Band gaps were calculated for 10 crystals of space group Pc with LAK in VASP 6.6.1 and are collected below. Before the runs, all structures had been relaxed with PBEsol. The mean atomic mass column comes from the formula, not from the calculations.

```
crystal    band gap (eV)  mean atomic mass (u)
Si6GeSn4C           0.00                 60.67
HfVSe4              0.00                 90.89
ZrVSe4              0.00                 76.34
HfWO4               0.00                 71.05
TaNbBi2             0.00                172.95
TaNbN2              0.79                 75.47
ZrWN2O2             1.24                 55.85
Mg2GeSnN4           2.65                 37.00
SnSiO4              3.72                 35.13
Mg2SiGeN4           4.43                 25.67
```

3 crystals contain silicon. Their mean band gap is 2.72 eV, against 0.67 eV for the rest. Where the mean atomic mass is higher, the band gap is mostly smaller. TaNbN2 vs Si6GeSn4C: the mean atomic mass of TaNbN2 is higher (75.47 u vs 60.67 u), its band gap larger (0.79 eV vs 0.00 eV). Contrary to the trend.